Here we summarize MACE-MPA-0 calculations in MACE 0.3.16 of the Debye temperature, longitudinal speed of sound, Young's modulus and elastic constant C12 for 19 crystals of four elements.

| crystal | structure | elastic Debye temperature (K) | longitudinal speed of sound (km/s) | Young's modulus (GPa) | C12 (GPa) |
|---|---|---|---|---|---|
| Cs2AuAsI6 | P4/mmm | 122.6 | 2.324 | 21.5 | 13.8 |
| Mg2Zn2TeSe3 | R3m | 233.0 | 4.085 | 48.4 | 31.4 |
| Zn4HgSe2S3 | R3m | 250.1 | 4.129 | 62.3 | 36.9 |
| MnAlFeAu | F-43m | 288.9 | 4.558 | 116.8 | 138.9 |
| PdPt5Si5Ge | Pmm2 | 315.3 | 4.659 | 174.2 | 145.3 |
| ScFeAu2O4 | P-3m1 | 309.6 | 4.665 | 112.5 | 77.3 |
| ZrTaPb2O6 | P4/mmm | 343.9 | 5.011 | 151.5 | 130.9 |
| TaRuWMo | F-43m | 338.1 | 5.348 | 256.1 | 232.2 |
| BaNbAsO6 | P312 | 377.7 | 5.398 | 100.5 | 95.0 |
| BaHf2SnO6 | P4/mmm | 421.1 | 5.785 | 201.0 | 99.7 |
| Hf4Cu3SnO12 | Im-3 | 468.0 | 6.054 | 228.1 | 116.3 |
| Hf4TiCN4 | R3m | 524.2 | 6.281 | 387.3 | 173.3 |
| ZrHf2Nb2N5 | R-3m | 488.2 | 6.509 | 294.3 | 193.0 |
| HfCrAlN3 | I4mm | 567.9 | 6.805 | 291.8 | 130.7 |
| La2ScTiO6 | P4/mmm | 537.7 | 7.001 | 224.2 | 139.2 |
| Zr2HfNbO8 | R-3m | 521.1 | 7.116 | 235.8 | 162.9 |
| Mg4SiGeO8 | P3m1 | 602.4 | 7.264 | 145.8 | 73.5 |
| TiVMoN3 | P3m1 | 614.0 | 7.598 | 276.3 | 177.2 |
| Nb2VCN2 | I4/mmm | 555.1 | 7.636 | 259.0 | 330.5 |

The elastic constant C12 is highest for Nb2VCN2, with 330.5 GPa, and lowest for Cs2AuAsI6, with 13.8 GPa. On the whole, a higher Young's modulus goes with a higher elastic constant C12, but not in every case. Compare BaHf2SnO6 and MnAlFeAu. The Young's modulus is higher for BaHf2SnO6 (201.0 GPa against 116.8 GPa), but the elastic constant C12 of BaHf2SnO6 is lower (99.7 GPa against 138.9 GPa), contrary to the trend.